Consider the 20 crystals of space group R3 in the table below, whose effective electron mass, formation energy and minimum direct gap have been obtained from PBEsol calculations run in VASP.

```
crystal      electron mass (mₑ)  formation energy (eV/atom)  minimum direct gap (eV)
Ti3WPb3O12                 3.40                     -2.2647                      3.4
Li2TaAsO6                  0.73                     -2.1907                      3.3
LiZr2BiO6                  0.71                     -2.7012                      3.1
ScInO3                     0.41                     -2.5622                      3.1
ScAl2BiO6                  0.59                     -2.7467                      3.0
LiTi2BiO6                  1.58                     -2.5431                      2.8
Al2Ga5BiO12                0.47                     -2.0884                      2.6
Mg6TeSeS4                  0.23                     -1.2640                      2.6
MgZn5S6                    0.18                     -0.9071                      2.3
ScAl2InS6                  0.88                     -1.1454                      2.1
In2GeSnO6                  0.55                     -1.5255                      1.6
HfZn2PbO6                  0.28                     -1.9174                      1.5
Si3Sn3N8                   0.23                     -0.3604                      1.5
Ag6SbPS6                   0.40                     -0.1137                      1.5
Ga5InP6                    0.16                     -0.3530                      1.2
Ga2InP3                    0.12                     -0.3074                      0.9
Ga2InN3                    0.10                     -0.3773                      0.8
CdCo2SnO6                  2.42                     -1.2192                      0.7
Li2WSnS6                   0.29                     -0.6565                      0.6
Zn2GePbO6                  0.15                     -1.3717                      0.3
```

The formation energy is highest for Ag6SbPS6, at -0.1137 eV/atom, and lowest for ScAl2BiO6, at -2.7467 eV/atom. The formation energy and the minimum direct gap tend to move in opposite directions: where the formation energy is higher, the minimum direct gap is usually smaller. One exception is Si3Sn3N8 compared with Zn2GePbO6. Its formation energy of -0.3604 eV/atom exceeds the -1.3717 eV/atom of Zn2GePbO6, while its minimum direct gap of 1.5 eV is larger than the 0.3 eV of Zn2GePbO6. For the 11 crystals that contain oxygen, the formation energy averages -2.1028 eV/atom, whereas the remaining crystals have a mean of -0.6094 eV/atom.